# A table of formation energy, volume per atom and density for crystals that contain gallium

Below you will find 7 crystals that contain gallium, together with their formation energy, volume per atom and density. These numbers were calculated using UPET 0.3.1 and PET-MAD-S 1.6. Only the mean atomic mass column was not calculated in this way: it is taken from the formula.

| crystal | formation energy (eV/atom) | volume per atom (Å³) | mean atomic mass (u) | density (g/cm³) |
|---|---|---|---|---|
| Ga4Sb3As (P-4m2) | −0.270 | 27.320 | 89.9 | 5.5 |
| Ga4SbAs3 (Pmm2) | −0.377 | 24.248 | 78.2 | 5.4 |
| GaInAsP (Cm) | −0.412 | 24.094 | 72.6 | 5.0 |
| MgGa2As2 (R-3m) | −0.422 | 21.191 | 62.7 | 4.9 |
| AlGaIn3As2P3 (Cm) | −0.448 | 24.492 | 68.4 | 4.6 |
| GaSbAsP (R3m) | −0.061 | 28.179 | 74.3 | 4.4 |
| Al3Ga4P7 (R3m) | −0.615 | 20.352 | 41.2 | 3.4 |

There is a tendency here: the higher the mean atomic mass, the higher the density. It does not hold for every pair. Compared with MgGa2As2, GaSbAsP has the higher mean atomic mass (74.3 u against 62.7 u), yet its density of 4.4 g/cm³ is lower than the 4.9 g/cm³ of MgGa2As2. GaSbAsP has heavier atoms than MgGa2As2, yet it is the less dense of the two. Its atoms take up more room, at 28.179 Å³ compared with 21.191 Å³, and since density is mean atomic mass over volume per atom, that is enough to account for it.